# Calculated Poisson's ratio, elastic constant C13 and longitudinal speed of sound of crystals that contain tantalum

The table below collects the Poisson's ratio, elastic constant C13 and longitudinal speed of sound of 10 crystals that contain tantalum, all of which were calculated with MACE-MPA-0 in MACE 0.3.16.

\begin{tabular}{lrrrr}
\hline
crystal & structure & Poisson's ratio & C13 (GPa) & longitudinal speed of sound (km/s) \\
\hline
HfTa3C2 & P6\_3/mmc & 0.392 & 163.2 & 4.76 \\
Ta3Nb3As4C2 & P-3m1 & 0.374 & 166.6 & 4.85 \\
Ta2NbN3 & P-6 & 0.374 & 266.4 & 6.39 \\
TiTaMo2 & P4mm & 0.358 & 142.4 & 5.30 \\
HfTa2Nb2N5 & I4mm & 0.351 & 231.8 & 6.38 \\
Ti2TaNbCo8 & R3m & 0.346 & 154.7 & 5.77 \\
TiTaSiC & R3m & 0.337 & 121.0 & 5.46 \\
TaCo6Mo & P4/mmm & 0.274 & 165.2 & 5.96 \\
TiTaB2 & P4/mmm & 0.245 & 81.0 & 7.00 \\
TaW3Si8 & I4/mmm & 0.236 & 151.0 & 7.43 \\
\hline
\end{tabular}

Within this set, TaW3Si8 has the highest longitudinal speed of sound, at 7.43 km/s, whereas HfTa3C2 has the lowest longitudinal speed of sound, at 4.76 km/s. As a rough tendency, rather than a strict rule, the Poisson's ratio is lower for those crystals whose longitudinal speed of sound is higher.

An exception can be seen in Ta2NbN3 compared with TiTaSiC, since Ta2NbN3 has a higher longitudinal speed of sound (6.39 km/s as opposed to 5.46 km/s) but a higher Poisson's ratio (0.374 as opposed to 0.337). Averaging the longitudinal speed of sound separately gives 5.02 km/s for the 3 crystals that contain carbon and 6.32 km/s for the rest of the table.